We calculate the density and volume per atom of 6 crystals of space group Cmce with PBE+D4, using VASP 6.6.1, and collect the values in the table below. The calculations do not produce the mean atomic mass. It comes directly from the chemical formula.

\begin{tabular}{lrrr}
\hline
crystal & mean atomic mass (u) & density (g/cm³) & volume per atom (Å³) \\
\hline
I & 127 & 5.33 & 39.50 \\
Br & 80 & 4.30 & 30.85 \\
Cl & 35 & 2.17 & 27.08 \\
P & 31 & 2.89 & 17.77 \\
CS2 & 25 & 1.66 & 25.32 \\
F & 19 & 2.10 & 15.05 \\
\hline
\end{tabular}

The largest volume per atom belongs to I (39.50 Å³), the smallest to F (15.05 Å³). A higher mean atomic mass tends to go with a larger volume per atom in this table. The tendency does not hold between P and CS2: the mean atomic mass is 31 u for P and 25 u for CS2, but the volume per atom is 17.77 Å³ for P and 25.32 Å³ for CS2, so P has the smaller volume per atom.